The following 9 nitrogen vacancies are shown with gap between filled and empty levels and maximum atomic spin moment. The calculations used HSE06 and were run in VASP. Before these calculations, all crystal structures had been relaxed with PBEsol.

| crystal | crystal structure | defect | gap between filled and empty levels (eV) | max. spin moment of an atom (μB) |
|---|---|---|---|---|
| Si3N4 | I-43d | N vacancy, cell of 27 atoms | 0.00 | 0.10 |
| Al5InN6 | P3m1 | N vacancy (site 1 of 6), cell of 47 atoms | 0.00 | 0.06 |
| AlN | rock salt | N vacancy, +0.8% biaxial strain in the (111) plane, cell of 31 atoms | 0.00 | 0.04 |
| Si3Ge3N8 | R3 | N vacancy (next to 3 Ge), cell of 27 atoms | 0.00 | 0.13 |
| Al3InN4 | P3m1 | N vacancy (site 1 of 4), cell of 31 atoms | 0.14 | 0.05 |
| GaAl3N4 | P-43m | N vacancy, cell of 31 atoms | 0.22 | 0.20 |
| HfGe5N8 | I-4 | N vacancy (next to 2 Ge and 1 Hf), cell of 27 atoms | 0.73 | 0.15 |
| ScAl5N6 | Cm | N vacancy (site 2 of 6), cell of 35 atoms | 1.18 | 0.18 |
| Si5GeN8 | I-4 | N vacancy (next to 1 Ge and 2 Si), cell of 27 atoms | 1.22 | 0.18 |

Crystals with a larger maximum atomic spin moment mostly have a larger gap between filled and empty levels too. This does not hold for the N vacancy in Si3Ge3N8 and the N vacancy in Al3InN4. The N vacancy in Si3Ge3N8 has the larger maximum atomic spin moment of the two, 0.13 μB against 0.05 μB. Its gap between filled and empty levels of 0.00 eV is smaller than the 0.14 eV of the N vacancy in Al3InN4.